Mean nearest-neighbour distance and energy above the bulk of sheets that contain indium

This table gathers calculated mean nearest-neighbour distance and energy above the bulk for 6 sheets that contain indium. The calculations were done in UPET with PET-MAD-S 1.6+D3(BJ).

| crystal | form | mean nearest-neighbour distance (Å) | energy above the bulk (J/m²) |
|---|---|---|---|
| GaInO2 | 4 layers | 2.0189 | 0.626 |
| In3Se2S | 2 layers | 2.5845 | 0.313 |
| Ga2In4Se5S | single layer | 2.5157 | 0.298 |
| In4Te2SeS | single layer | 2.6995 | 0.296 |
| InTe | single layer | 2.8137 | 0.292 |
| In3TeSeS | 2 layers | 2.6208 | 0.289 |

Crystals with a larger mean nearest-neighbour distance mostly have a lower energy above the bulk. In3Se2S and Ga2In4Se5S go against this. Although In3Se2S has the larger mean nearest-neighbour distance of the two, 2.5845 Å against 2.5157 Å, its energy above the bulk is higher, 0.313 J/m² against 0.298 J/m². The highest energy above the bulk belongs to GaInO2 (0.626 J/m²). The lowest energy above the bulk belongs to In3TeSeS (0.289 J/m²). Among the crystals that contain tellurium, 3 in all, the mean energy above the bulk is 0.292 J/m², while the remaining crystals average 0.412 J/m².